### Calculated formation energy, volume per atom, density and density of states near the Fermi level of crystals of space group R-3m that contain mercury

For 12 crystals of space group R-3m that contain mercury, this entry gives formation energy, volume per atom, density and density of states near the Fermi level as obtained from r2SCAN calculations in the unnamed code.

| crystal | formation energy (eV/atom) | volume per atom (Å³) | density (g/cm³) | DOS within 0.2 eV of the Fermi level (states/eV per atom) |
|---|---|---|---|---|
| Hg2BiBr | -0.13 | 30.22 | 9.481 | 0.41 |
| Ac4CuHgGe2 | -0.49 | 29.82 | 9.170 | 0.88 |
| Hg2AsBr | -0.12 | 25.75 | 8.965 | 0.31 |
| Hg2PBr | -0.04 | 24.31 | 8.744 | 0.29 |
| Ac4LiHgGe2 | -0.48 | 31.03 | 8.435 | 0.86 |
| Ac4MgHgGe2 | -0.45 | 31.56 | 8.407 | 0.86 |
| Cd3HgSe4 | -0.51 | 23.19 | 7.641 | 0.32 |
| Ac4CdHgGe2 | -0.53 | 31.37 | 9.042 | 0.85 |
| Y4InAgHg2 | -0.54 | 25.39 | 8.008 | 0.75 |
| Y4CdAgHg2 | -0.50 | 25.11 | 8.076 | 0.61 |
| HgAsSe2 | -0.02 | 23.12 | 7.782 | 0.44 |
| Y4GaAgHg2 | -0.55 | 24.48 | 7.923 | 0.73 |

Between Cd3HgSe4, at 7.641 g/cm³, and Hg2BiBr, at 9.481 g/cm³, lie all other densities of the table. Crystals with a larger volume per atom tend to have a higher density as well. Ac4MgHgGe2 runs against this tendency: its volume per atom of 31.56 Å³ is larger than that of Ac4CuHgGe2 (29.82 Å³), yet its density, 8.407 g/cm³, is lower than the 9.170 g/cm³ of Ac4CuHgGe2. Mean atomic mass in u, divided by volume per atom in Å³ and multiplied by 1.6605, gives the density in g/cm³. The 3 crystals that contain bromine have a mean density of 9.063 g/cm³. The others average 8.276 g/cm³.